The table below gives the distance to the site's neighbours and change in volume per atom of 13 phosphorus-doped crystals that contain germanium. All values come from PBE calculations carried out in GPAW.

```json
[
  {"crystal": "Si5GeSn2", "crystal structure": "P3m1", "defect": "P-doped, cell of 32 atoms", "mean distance to neighbours (Å)": 2.421, "change in volume (%)": -0.790},
  {"crystal": "Si5Ge6Sn", "crystal structure": "Pm", "defect": "P-doped, cell of 24 atoms", "mean distance to neighbours (Å)": 2.406, "change in volume (%)": -0.718},
  {"crystal": "Si3Ge", "crystal structure": "R3m", "defect": "P-doped, +1.5% biaxial strain in the (0001) plane, cell of 28 atoms", "mean distance to neighbours (Å)": 2.420, "change in volume (%)": -0.549},
  {"crystal": "SiGe5C2", "crystal structure": "P-42m", "defect": "P-doped, cell of 32 atoms", "mean distance to neighbours (Å)": 2.367, "change in volume (%)": -0.492},
  {"crystal": "Si7Ge5", "crystal structure": "P3m1", "defect": "P-doped, cell of 36 atoms", "mean distance to neighbours (Å)": 2.405, "change in volume (%)": -0.386},
  {"crystal": "Si9Ge7", "crystal structure": "P3m1", "defect": "P-doped, cell of 48 atoms", "mean distance to neighbours (Å)": 2.399, "change in volume (%)": -0.205},
  {"crystal": "Si5Ge3Sn2", "crystal structure": "R3m", "defect": "P-doped, cell of 30 atoms", "mean distance to neighbours (Å)": 2.515, "change in volume (%)": -0.154},
  {"crystal": "Si8Ge3Sn", "crystal structure": "P3m1", "defect": "P-doped, cell of 36 atoms", "mean distance to neighbours (Å)": 2.389, "change in volume (%)": -0.148},
  {"crystal": "Ge", "crystal structure": "P6_3/mmc", "defect": "P-doped, cell of 32 atoms", "mean distance to neighbours (Å)": 2.476, "change in volume (%)": -0.042},
  {"crystal": "Ge11Sn", "crystal structure": "P3m1", "defect": "P-doped, cell of 48 atoms", "mean distance to neighbours (Å)": 2.494, "change in volume (%)": 0.086},
  {"crystal": "SiGe6Sn", "crystal structure": "P3m1", "defect": "P-doped, cell of 32 atoms", "mean distance to neighbours (Å)": 2.501, "change in volume (%)": 0.121},
  {"crystal": "SiGe3", "crystal structure": "P-3m1", "defect": "P-doped, cell of 32 atoms", "mean distance to neighbours (Å)": 2.467, "change in volume (%)": 0.355},
  {"crystal": "Si4GeC3", "crystal structure": "I-42m", "defect": "P-doped, cell of 32 atoms", "mean distance to neighbours (Å)": 2.260, "change in volume (%)": 3.087}
]
```

Across the table, the distance to the site's neighbours and the change in volume per atom vary without a recognizable pattern. Among these crystals, P-doped Si4GeC3 has the largest change in volume per atom, 3.087 %, and P-doped Si5GeSn2 the smallest, −0.790 %.